**Tabulated density of states near the Fermi level and Fermi velocity of crystals of space group R-3m**

For 10 crystals of space group R-3m, the density of states near the Fermi level and Fermi velocity were calculated with LDA in SIESTA 5.4.2. The results are given in the following table. Prior to these calculations, all structures were relaxed with PBEsol. The mean atomic mass is not a calculated result. It follows directly from the chemical formula.

| crystal | mean atomic mass (u) | DOS within 0.2 eV of the Fermi level (states/eV per atom) | mean Fermi velocity (×10⁵ m/s) |
|---|---|---|---|
| LiTiO2 | 22 | 0.40 | 3.9 |
| Hg2TeS | 140 | 0.48 | 5.7 |
| Hf2AlN | 99 | 0.33 | 5.2 |
| HfTiC2 | 63 | 0.15 | 5.7 |
| NiCuRu2 | 81 | 1.28 | 3.2 |
| ZrTiC2 | 41 | 0.15 | 5.4 |
| FeNi | 57 | 0.96 | 3.4 |
| FePd | 81 | 0.85 | 3.9 |
| Al3Co | 35 | 0.55 | 4.8 |
| NiPd | 83 | 1.65 | 2.8 |

As a rule, though not without exceptions, the crystals with the higher density of states near the Fermi level are those with the lower Fermi velocity. One exception is Hg2TeS, compared with Hf2AlN. Although the density of states near the Fermi level of Hg2TeS is higher (0.48 states/eV per atom against 0.33 states/eV per atom), its Fermi velocity (5.7 ×10⁵ m/s) is higher than that of Hf2AlN (5.2 ×10⁵ m/s). For the 3 crystals in the table that contain nickel, the mean density of states near the Fermi level amounts to 1.30 states/eV per atom. The remaining crystals average 0.42 states/eV per atom.